**Films with (110) faces: electron affinity, ionisation energy and minimum direct gap**

The table below covers 8 films with (110) faces and gives the electron affinity, ionisation energy and minimum direct gap of each. r2SCAN+rVV10 calculations in VASP 6.6.1 supply every value. A prior relaxation with PBE provides the crystal structures for these calculations.

```
crystal      crystal structure                             film  electron affinity (eV)  ionisation energy (eV)  minimum direct gap (eV)
C(110)                 diamond                 11.4 Å, H-capped                   0.692                   3.105                      2.4
RbKAu2(110)            Heusler                           11.6 Å                   2.611                   3.604                      1.0
YScN2(110)              P4/mmm                            7.1 Å                   2.819                   3.358                      0.5
GeSn(110)          zinc blende                  8.8 Å, H-capped                   3.828                   4.688                      0.9
In2Se3(110)               Imm2                            3.9 Å                   3.963                   6.004                      2.1
Sn2H(110)                    –  9 Å, H-capped, H at the surface                   4.096                   4.714                      0.6
AlAs(110)          zinc blende                            8.1 Å                   4.215                   5.676                      2.0
BSb(110)           zinc blende                            7.5 Å                   4.569                   4.950                      1.1
```

In most cases, a crystal whose ionisation energy is higher also has a larger electron affinity. The tendency does not hold for In2Se3(110) and BSb(110). Although In2Se3(110) has a higher ionisation energy (6.004 eV, against 4.950 eV for BSb(110)), its electron affinity of 3.963 eV is smaller than the 4.569 eV of BSb(110). At 6.004 eV, the ionisation energy of In2Se3(110) is the highest in the table. C(110) sits at the other end with 3.105 eV.